For 16 crystals of space group I2_12_12_1, we calculated the lattice parameter a and density using PET-OMat-S as implemented in UPET 0.3.1, and the results are collected here.

| crystal | a (Å) | density (g/cm³) |
|---|---|---|
| SiGe | 5.5989 | 3.81 |
| In2SbAs | 6.4225 | 5.37 |
| InAgTeS | 6.1479 | 5.33 |
| MgCdTeSe | 6.3255 | 4.49 |
| ZnGeSbP | 5.7715 | 4.86 |
| MgZnC2N4 | 5.4962 | 2.52 |
| InAuTeS | 6.1896 | 6.67 |
| MgSiSbAs | 6.1401 | 3.79 |
| CdSnAsP | 6.0591 | 5.03 |
| AlGaPN | 4.9886 | 3.84 |
| ZnHg2Te3 | 4.5116 | 7.68 |
| Sr2Au3PdGe4 | 6.4426 | 8.89 |
| GaInAsP | 5.8395 | 4.82 |
| ZnCd2Se3 | 4.1523 | 5.92 |
| Cd2SeS | 6.0675 | 4.99 |
| GaInAsN | 5.2923 | 5.92 |

Here the lattice parameter a and the density appear largely unrelated. A similar lattice parameter a does not mean a similar density: InAuTeS and MgSiSbAs have 6.1896 Å and 6.1401 Å, but 6.67 g/cm³ and 3.79 g/cm³.

The 4 crystals that contain zinc have a mean lattice parameter a of 4.9829 Å, compared with 5.9595 Å for the rest. In this set, the lattice parameter a spans 4.1523 Å (ZnCd2Se3) to 6.4426 Å (Sr2Au3PdGe4).